For 9 crystals that contain selenium, the density and elastic constant C44 were obtained from SevenNet-0 calculations carried out in SevenNet, and the results are compiled below.

```
crystal              density (g/cm³)  C44 (GPa)
ZnCd4Te4Se (R3m)                 5.4         10
Zn3CdSe4 (P-43m)                 5.2         27
MgZnSe2 (P4/mmm)                 5.1         36
Mg2SnSe3 (P-3m1)                 4.8         30
CsSb2Se6 (Fd-3m)                 4.7          2
Zn2Cd2SeS3 (P3m1)                4.6         13
Al3CuAs2Se2 (P-4m2)              4.1         33
Mg3Cd3Se2S4 (P3m1)               3.7          7
Mg3Te2Se (I-4m2)                 3.6         18
```

The highest elastic constant C44 is found for MgZnSe2 (36 GPa), the lowest for CsSb2Se6 (2 GPa). A clear connection between elastic constant C44 and density cannot be established from these data.